# Computed density and lattice parameter a for a set of crystals of space group Im-3

The following table collects density and lattice parameter a for 14 crystals of space group Im-3. These are calculated values, obtained with PBE using Quantum ESPRESSO 7.5. The mean atomic mass follows from the formula alone, so it is not among the calculated results. Since PBE usually gives slightly larger volumes than measured, the densities it gives are usually slightly too low. These results do not establish that each crystal can be made. A few of them exist only as entries on paper.

```
crystal,density (g/cm³),a (Å),mean atomic mass (u)
IrSb3,8.940,9.3920,139.4
LaFe4Sb12,7.783,9.1975,107.3
CoSb3,7.449,9.1121,106.1
LaFe4As12,7.136,8.3732,74.2
LaFe4P12,5.081,7.8282,43.2
CoP3,4.383,7.7209,38.0
WO3,6.832,7.6676,58.0
NbAl12,3.075,7.6631,32.1
TaAl12,3.726,7.6621,38.8
Al12W,3.863,7.5851,39.0
Al12Mo,3.199,7.5810,32.3
BaCu3Ru4O12,7.150,7.5436,46.2
SrCu3Ru4O12,6.890,7.4978,43.7
CaCu3Ru4O12,6.599,7.4663,41.3
```

Crystals with a higher density tend to have a higher mean atomic mass as well. We should not read too much into this tendency. For CoP3 the density is 4.383 g/cm³ and for TaAl12 it is 3.726 g/cm³, so CoP3 has the higher density. Its mean atomic mass, however, is lower, at 38.0 u against 38.8 u. TaAl12 is less dense than CoP3 even though its atoms are heavier. The explanation lies in the volume per atom, which is 17.3 Å³ for TaAl12 and 14.4 Å³ for CoP3. Density is the mean atomic mass divided by this volume, so the extra room more than offsets the extra mass. The series CaCu3Ru4O12 6.599 g/cm³, SrCu3Ru4O12 6.890 g/cm³, BaCu3Ru4O12 7.150 g/cm³ differs in a single element, taken further down the same group each time. Along it the density grows at every step.